## Calculated lattice parameter b and lattice parameter c for crystals of space group P1 that contain molybdenum

For 6 crystals of space group P1 that contain molybdenum, the table gives the lattice parameter b and lattice parameter c as calculated with r2SCAN in VASP.

```
crystal       b (Å)  c (Å)
Nb2PtIrW2Mo2   5.04   5.07
V2WMoO8        5.47   5.50
WMoS3O         6.17   6.56
Re2MoSe4       6.73   6.73
TaNbMo2As8     6.76   7.03
W2MoTeO12      7.38   7.45
```

W2MoTeO12 has the largest lattice parameter c in the table, 7.45 Å, and Nb2PtIrW2Mo2 the smallest lattice parameter c, 5.07 Å. The order by lattice parameter b and the order by lattice parameter c are identical for every crystal here.